Results for films with (11-20) faces: minimum direct gap, electron affinity and ionisation energy

Below are 7 films with (11-20) faces with their minimum direct gap, electron affinity and ionisation energy. The values come from calculations with HSE06@PBE, run in GPAW. The structures were not relaxed with the method used here. They were relaxed with PBEsol first.

```
crystal	crystal structure	film	minimum direct gap (eV)	electron affinity (eV)	ionisation energy (eV)
Cd2PI(11-20)	R3m	8.7 Å	2.148	3.62	5.8
Zn2Cd2Te3Se(11-20)	–	9 Å, Se at the surface	2.194	3.63	5.8
Si(11-20)	P6_3/mmc	9.6 Å, H-capped	2.256	3.17	5.1
AlP(11-20)	wurtzite	9.6 Å	2.674	3.65	6.3
Ag2BrCl(11-20)	R-3m	3.9 Å	2.953	4.06	7.0
Al2GaP3(11-20)	P3m1	3.9 Å	3.032	3.47	6.4
YAlO3(11-20)	P3m1	6.6 Å	5.171	1.30	6.5
```

In general, the larger the minimum direct gap, the higher the ionisation energy. Si(11-20) and Cd2PI(11-20) go against this. The minimum direct gap of Si(11-20) is larger, 2.256 eV against 2.148 eV. Yet its ionisation energy is lower, 5.1 eV against 5.8 eV. At 5.171 eV, the minimum direct gap of YAlO3(11-20) is the largest here. The minimum direct gap of Cd2PI(11-20), 2.148 eV, is the smallest. Of these crystals, 3 contain aluminium. Their mean minimum direct gap is 3.626 eV, against 2.388 eV for the others.